Calculated band gap and lattice parameter a for crystals of space group R-3m that contain selenium

Listed below are 14 crystals of space group R-3m that contain selenium. Their band gap and lattice parameter a were calculated in Quantum ESPRESSO 7.5 with rev-vdW-DF2.

```
crystal    band gap (eV)   a (Å)
AlSiSe              1.16  3.8206
Pb2SeS              0.36  4.2883
As2Te2Se            0.31  3.9914
GaSe                0.52  3.7996
BSe                 1.79  3.2663
ZrSe2               0.20  3.7727
Bi2Se3              0.19  4.1702
Sb8Se9              0.00  4.1053
TaSe2               0.00  3.4613
Bi2Sb2Se3           0.00  4.2340
P2Te2Se             0.28  3.8439
Bi2Te2Se            0.15  4.3318
Ga2Te2Se            0.00  4.0067
NbBSe               0.00  3.2393
```

Lattice parameter a is largest for Bi2Te2Se (4.3318 Å) and smallest for NbBSe (3.2393 Å). Band gap and lattice parameter a show no clear relation in this table. For the 3 crystals that contain bismuth, the mean lattice parameter a is 4.2453 Å, compared with 3.7814 Å for the rest.